Lattice parameter a and band gap of crystals of space group Fm-3m

The table below lists lattice parameter a and band gap for 8 crystals of space group Fm-3m. All values are calculated, using PBEsol+U in Quantum ESPRESSO 7.5.

```
crystal,a (Å),band gap (eV)
Cs2KCrF6,8.9657,3.9
Rb2KCrF6,8.8204,3.9
Ba2HfTiO6,8.1405,2.7
Ba2TiSnO6,8.1080,2.9
Sr2YFeO6,8.0089,0.8
Sr2HfTiO6,8.0020,2.8
Ba2TiMnO6,7.8963,0.6
Sr2TiMnO6,7.6958,1.0
```

Of all these crystals, Cs2KCrF6 has the largest lattice parameter a and Sr2TiMnO6 the smallest. The values are 8.9657 Å and 7.6958 Å. Lattice parameter a and band gap tend to go together. Where the lattice parameter a is larger, the band gap is usually larger too.

Compare Ba2HfTiO6 with Ba2TiSnO6. Ba2HfTiO6 has a larger lattice parameter a (8.1405 Å against 8.1080 Å). Its band gap, though, is smaller: 2.7 eV against 2.9 eV. For Sr2HfTiO6 the lattice parameter a is 8.0020 Å, for Sr2YFeO6 it is 8.0089 Å, so nearly the same. The band gap is 2.8 eV for Sr2HfTiO6 but 0.8 eV for Sr2YFeO6.